Crystals of space group P-6m2 and their calculated density, mean nearest-neighbour distance and density of states near the Fermi level

I ran LDA calculations in CP2K for 13 crystals of space group P-6m2, and the table gives the resulting density, mean nearest-neighbour distance and density of states near the Fermi level.

```
crystal     density (g/cm³)  mean nearest-neighbour distance (Å)  DOS within 0.2 eV of the Fermi level (states/eV per atom)
VCrMo2N4                8.3                               2.0461                                                        0.4
Cu2IBr3                 5.3                               2.4668                                                        1.0
Na6SiSe                 2.0                               2.8857                                                        0.3
Ga5Hg                   8.2                               2.9119                                                        0.3
Zn2PH                   4.4                               2.2639                                                        0.1
Cr4AlGaC2               6.5                               2.0963                                                        0.8
Mg2MoN2F                4.7                               1.9994                                                        0.3
Co2GeP                  7.6                               2.2803                                                        0.6
Mn2CoNiGe2              9.0                               2.3640                                                        0.7
Ga5Cd                   7.0                               2.9096                                                        0.3
La2Mn2I                 7.2                               2.7915                                                        1.0
Ga4Ag                   7.6                               2.8035                                                        0.3
Sc2CuSeS3               3.9                               2.4051                                                        0.4
```

Mg2MoN2F shows the smallest mean nearest-neighbour distance (1.9994 Å), and Ga5Hg the largest (2.9119 Å). I see no clear relation between the mean nearest-neighbour distance and the density of states near the Fermi level in this table. La2Mn2I and Ga4Ag are practically equal in mean nearest-neighbour distance (2.7915 Å, 2.8035 Å) yet differ clearly in density of states near the Fermi level (1.0 states/eV per atom, 0.3 states/eV per atom). Some of the crystals considered exist only on paper, and calculations of this type do not indicate which of them can be made.